We run VASP 6.6.1 with r2SCAN on 14 point defects in crystals that contain sulfur and report their calculated maximum atomic spin moment and substitution energy in the table.

| crystal | crystal structure | defect | max. spin moment of an atom (μB) | substitution energy (eV) |
|---|---|---|---|---|
| Zn2CdHgS4 | P3m1 | Mn-doped, cell of 32 atoms | 4.382 | −0.346 |
| PbS | rock salt | Ni-doped, cell of 32 atoms | 1.379 | 1.497 |
| SnS | Pnma | Ni-doped, cell of 32 atoms | 1.316 | 1.009 |
| CuCSN | P6_3mc | O-doped, cell of 32 atoms | 0.345 | 0.548 |
| ScIn3S6 | R3 | As-doped, cell of 30 atoms | 0.334 | 2.394 |
| Zn2CdS3 | I-4m2 | As-doped, cell of 30 atoms | 0.289 | 2.459 |
| Sc2S3 | Fddd | Sb-doped, cell of 40 atoms | 0.281 | 3.817 |
| Zn5Cd2Se2S5 | R3m | Sb-doped, cell of 42 atoms | 0.257 | 3.172 |
| SnS2 | – | Sb-doped, sheet, cell of 36 atoms | 0.229 | 2.495 |
| Cu2AgPS4 | Pmn2_1 | Sb-doped, cell of 32 atoms | 0.192 | 2.057 |
| SrAlGaS4 | P4/nbm | Hg-doped, cell of 28 atoms | 0.121 | 4.828 |
| TiSnS4 | I-4 | Al-doped, cell of 30 atoms | 0.106 | 1.926 |
| GeCS4 | I-4 | In-doped, cell of 30 atoms | 0.090 | 0.426 |
| MgSnP2S6 | – | Si-doped, sheet, cell of 30 atoms | 0.064 | −0.670 |

At 4.382 μB, the maximum atomic spin moment of Mn-doped Zn2CdHgS4 exceeds that of every other crystal here, and at 0.064 μB, the maximum atomic spin moment of Si-doped MgSnP2S6 falls below all the rest. In this table, the substitution energy and the maximum atomic spin moment show no clear relation.

The defects are neutral, and their energies refer to atoms exchanged with the pure elements.